### Calculated maximum atomic spin moments of crystals of three elements

Using SIESTA 5.4.2 with RPBE, we computed the maximum atomic spin moments for a set of 20 crystals of three elements, listed in the table that follows. We took structures that had already been relaxed with PBE. One column, the mean atomic mass, is simply worked out from the formula rather than calculated.

| crystal | structure | mean atomic mass (u) | max. spin moment of an atom (μB) |
|---|---|---|---|
| BaFe4Sb12 | Im-3 | 107.2 | 0.64 |
| CaFe4Sb12 | Im-3 | 101.4 | 0.66 |
| Mn2ZnAu | P4/mmm | 93.1 | 3.89 |
| FeIrP | Amm2 | 93.0 | 2.49 |
| Fe4PdRu | Cmme | 71.8 | 2.81 |
| LaMnSi2 | Cmcm | 62.5 | 1.98 |
| NbMnP | Pnma | 59.6 | 1.29 |
| FeCoNi | Imm2 | 57.8 | 2.61 |
| MnFeNi | Fmm2 | 56.5 | 2.17 |
| Cr2AsP | P-6m2 | 52.5 | 2.53 |
| CrWO4 | Cmmm | 50.0 | 2.63 |
| FeCoP | Amm2 | 48.6 | 2.11 |
| BaMnO3 | cubic perovskite | 48.1 | 2.49 |
| Zr3VN4 | Pm-3m | 47.6 | 1.95 |
| Fe8CN | Fm-3m | 47.3 | 2.99 |
| CaMnSi | P4/nmm | 41.0 | 2.17 |
| Zn4CuO5 | I-4m2 | 40.5 | 0.00 |
| Cu2GeO4 | I4_1/amd | 37.7 | 0.00 |
| Mn2NiO3 | P-3m1 | 36.1 | 4.37 |
| Mn2FeO3 | P-3m1 | 35.6 | 4.43 |

FeIrP and Cr2AsP have nearly the same maximum atomic spin moment (2.49 μB and 2.53 μB), but their values of mean atomic mass differ clearly: 93.0 u against 52.5 u. The mean atomic mass does not follow the maximum atomic spin moment in any obvious way here.